Computed ionisation energy, electron affinity and band gap: films that contain aluminium

Below are ionisation energy, electron affinity and band gap of 8 films that contain aluminium, all computed with r2SCAN+D4 using VASP. Prior to these runs, each structure was relaxed with r2SCAN.

```
crystal         crystal structure    film  ionisation energy (eV)  electron affinity (eV)  band gap (eV)
Al5As3P2(100)               I-4m2   5.9 Å                   5.658                   5.019           0.64
Al2InSb3(100)               I-4m2   6.7 Å                   4.982                   4.705           0.28
AlGaInN3(100)                P2_1   9.8 Å                   5.540                   3.833           1.71
AlIn2SbP2(010)               Imm2   4.3 Å                   4.668                   3.421           1.25
Al5GaN6(10-10)               P31m  14.1 Å                   6.017                   2.523           3.49
AlGa2P3(100)                   C2  17.3 Å                   5.667                   4.225           1.44
Al2GaBi3(010)                Imm2  20.2 Å                   4.348                   4.119           0.23
AlGa2As3(010)                Imm2  18.1 Å                   5.348                   4.157           1.19
```

The highest ionisation energy belongs to Al5GaN6(10-10) (6.017 eV), the lowest to Al2GaBi3(010) (4.348 eV). A larger band gap mostly goes with a higher ionisation energy. An exception: AlIn2SbP2(010) has the larger band gap (1.25 eV against 0.64 eV for Al5As3P2(100)) but a lower ionisation energy (4.668 eV against 5.658 eV).